## Defect formation energy and maximum gap near the Fermi level in point defects in crystals that contain zinc

Calculations with PBE+D3(BJ) in VASP 6.6.1 provide the defect formation energy and maximum gap near the Fermi level of the 14 point defects in crystals that contain zinc compiled below.

```json
[
  {"crystal": "MgZnCl4", "crystal structure": "P2/m", "defect": "Mg-on-Zn antisite, cell of 24 atoms", "defect formation energy (eV)": -2.5, "max. gap near the Fermi level (eV)": 4.565},
  {"crystal": "MgZn2Sn3O6", "crystal structure": "Pm", "defect": "Sn vacancy (site 3 of 3), cell of 23 atoms", "defect formation energy (eV)": 1.9, "max. gap near the Fermi level (eV)": 0.613},
  {"crystal": "ZnSnTeSe", "crystal structure": "R3m", "defect": "Zn vacancy, cell of 27 atoms", "defect formation energy (eV)": 0.7, "max. gap near the Fermi level (eV)": 0.656},
  {"crystal": "ZnI2O6", "crystal structure": "P3", "defect": "Li interstitial, cell of 28 atoms", "defect formation energy (eV)": -1.8, "max. gap near the Fermi level (eV)": 2.853},
  {"crystal": "ZnPbTeSe", "crystal structure": "R3m", "defect": "Te-on-Pb antisite, cell of 28 atoms", "defect formation energy (eV)": 1.2, "max. gap near the Fermi level (eV)": 0.381},
  {"crystal": "Mg2ZnO3", "crystal structure": "P-3m1", "defect": "Mg-on-Zn antisite, cell of 24 atoms", "defect formation energy (eV)": -3.1, "max. gap near the Fermi level (eV)": 3.315},
  {"crystal": "ZnSiN2", "crystal structure": "R3m", "defect": "H interstitial, cell of 29 atoms", "defect formation energy (eV)": 1.4, "max. gap near the Fermi level (eV)": 0.867},
  {"crystal": "ZnSnSe2", "crystal structure": "R3m", "defect": "Sn-on-Se antisite (next to 3 Sn), cell of 28 atoms", "defect formation energy (eV)": 1.4, "max. gap near the Fermi level (eV)": 0.216},
  {"crystal": "ZnSn3O4", "crystal structure": "P-1", "defect": "Sn vacancy (site 3 of 3), cell of 31 atoms", "defect formation energy (eV)": 2.4, "max. gap near the Fermi level (eV)": 1.085},
  {"crystal": "ZnCdP2S6", "crystal structure": "C2", "defect": "P vacancy, cell of 29 atoms", "defect formation energy (eV)": 2.7, "max. gap near the Fermi level (eV)": 0.565},
  {"crystal": "ZnAl2SiO6", "crystal structure": "P-3m1", "defect": "Si-on-Zn antisite, cell of 40 atoms", "defect formation energy (eV)": 0.2, "max. gap near the Fermi level (eV)": 2.385},
  {"crystal": "ZnSe", "crystal structure": "zinc blende", "defect": "Li interstitial, cell of 33 atoms", "defect formation energy (eV)": 0.5, "max. gap near the Fermi level (eV)": 1.292},
  {"crystal": "ZnO", "crystal structure": "rock salt", "defect": "O vacancy, cell of 31 atoms", "defect formation energy (eV)": 1.4, "max. gap near the Fermi level (eV)": 1.310},
  {"crystal": "ZnIn2S4", "crystal structure": "R3m", "defect": "S vacancy (next to 4 In), cell of 27 atoms", "defect formation energy (eV)": 1.6, "max. gap near the Fermi level (eV)": 0.799}
]
```

For the majority of entries, a higher defect formation energy is accompanied by a smaller maximum gap near the Fermi level. The Sn vacancy in ZnSn3O4 and the Te-on-Pb antisite in ZnPbTeSe run counter to this trend. The defect formation energy is 2.4 eV for the Sn vacancy in ZnSn3O4 and 1.2 eV for the Te-on-Pb antisite in ZnPbTeSe, whereas the maximum gap near the Fermi level is 1.085 eV and 0.381 eV, so that the maximum gap near the Fermi level of the Sn vacancy in ZnSn3O4 is larger despite its higher defect formation energy. The maximum gap near the Fermi level of the Mg-on-Zn antisite in MgZnCl4, 4.565 eV, is the largest maximum gap near the Fermi level in the set. At the other end lies the Sn-on-Se antisite in ZnSnSe2, with 0.216 eV. Separating the 3 crystals that contain magnesium from the others gives mean maximum gap near the Fermi level values of 2.831 eV and 1.128 eV, respectively.

The energies given are for neutral defects, where atoms are exchanged with the pure elements.